Bismuth-doped crystals and their calculated gap between filled and empty levels and maximum atomic spin moment

The table below lists the gap between filled and empty levels and maximum atomic spin moment of 9 bismuth-doped crystals, calculated with mBJ in VASP 6.6.1. The crystal structures had been relaxed with PBEsol before these calculations.

```
crystal    crystal structure                      defect  gap between filled and empty levels (eV)  max. spin moment of an atom (μB)
CdZnS2                  P3m1  Bi-doped, cell of 36 atoms                                       0.0                               0.5
Zn4SeS3                 Pmm2  Bi-doped, cell of 32 atoms                                       0.7                               0.5
CaMgSi2O6               C2/c  Bi-doped, cell of 40 atoms                                       1.9                               0.4
ZnCd5Se6                  R3  Bi-doped, cell of 24 atoms                                       0.3                               0.4
MgZn2CdS4               Amm2  Bi-doped, cell of 32 atoms                                       1.1                               0.4
KAlGeO4                 P31c  Bi-doped, cell of 42 atoms                                       2.0                               0.3
Ge3N4                 P6_3/m  Bi-doped, cell of 28 atoms                                       0.3                               0.2
Si5GeN8                  I-4  Bi-doped, cell of 28 atoms                                       0.5                               0.2
ZrHf3O8                I-42m  Bi-doped, cell of 24 atoms                                       0.7                               0.2
```

The largest gap between filled and empty levels in the table belongs to Bi-doped KAlGeO4 (2.0 eV), and the smallest to Bi-doped CdZnS2 (0.0 eV). I see no clear relation between the maximum atomic spin moment and the gap between filled and empty levels in this table. Of the crystals listed, 3 contain oxygen. Their mean gap between filled and empty levels is 1.5 eV, while the others have a mean of 0.5 eV.